Computed with PET-OMAD-S (UPET): Young's modulus, lattice parameter b and longitudinal speed of sound for 6 crystals of space group P2_1 that contain nitrogen.

| crystal | Young's modulus (GPa) | b (Å) | longitudinal speed of sound (km/s) |
|---|---|---|---|
| Mg2SiGeN4 | 231 | 5.08 | 8.637 |
| Pt2AsN3 | 190 | 5.16 | 4.510 |
| Cd2SiGeN4 | 201 | 5.34 | 6.506 |
| Zn3MoN4 | 132 | 5.37 | 5.659 |
| ZnH4SN2 | 44 | 6.11 | 4.420 |
| ZnH4SeN2 | 40 | 6.39 | 3.829 |

The largest lattice parameter b belongs to ZnH4SeN2 (6.39 Å) and the smallest to Mg2SiGeN4 (5.08 Å). Where the Young's modulus is higher, the lattice parameter b is mostly smaller.

Cd2SiGeN4 and Pt2AsN3 go against this: Cd2SiGeN4 has the higher Young's modulus (201 GPa vs 190 GPa), yet its lattice parameter b is larger (5.34 Å vs 5.16 Å). Split the table: the 3 crystals that contain zinc average 5.96 Å in lattice parameter b, the others 5.19 Å.